**The elastic constant C12 and Young's modulus of crystals of four elements**

Below are calculated values for 13 crystals of four elements. The table gives the elastic constant C12 and Young's modulus, computed with PBE in VASP 6.6.1.

```
crystal              C12 (GPa)  Young's modulus (GPa)
Ca2ZnCdSe4 (P4/mmm)       26.9                  71.64
CsRb3I2Br2 (I4/mmm)        3.3                  13.06
K6IBrO2 (P4/mmm)           8.9                  31.01
CaTiTeO2 (P4/mmm)        112.1                 121.52
SrCoAgAs2 (P4/nmm)        49.1                 102.88
Cd4TeSe2S (P3m1)          36.2                  37.90
YPbPTe (P4/mmm)           56.3                  86.29
Cs2GePbCl6 (P4/mmm)        9.7                  28.52
CsRbTiCl6 (F-43m)          7.2                  12.34
Ba2ZrTiO6 (P4/mmm)        87.6                 242.48
CeCuGeH (P-3m1)           57.5                 149.73
YPbPSe (P4/mmm)           61.4                  97.25
AlGaIn2O6 (R3)           142.2                 204.33
```

The elastic constant C12 and the Young's modulus tend to rise together. A higher elastic constant C12 usually comes with a higher Young's modulus. Compare CaTiTeO2 with Ba2ZrTiO6. The elastic constant C12 is 112.1 GPa for CaTiTeO2 and 87.6 GPa for Ba2ZrTiO6. The Young's modulus is 121.52 GPa for CaTiTeO2 and 242.48 GPa for Ba2ZrTiO6, so it is lower for the crystal with the higher elastic constant C12. The elastic constant C12 ranges from 3.3 GPa for CsRb3I2Br2 to 142.2 GPa for AlGaIn2O6. Of the crystals in the table, 3 contain caesium. They average 6.7 GPa in elastic constant C12. The remaining crystals average 63.8 GPa.

These calculations do not show whether all of these crystals can be made. Some exist only on paper.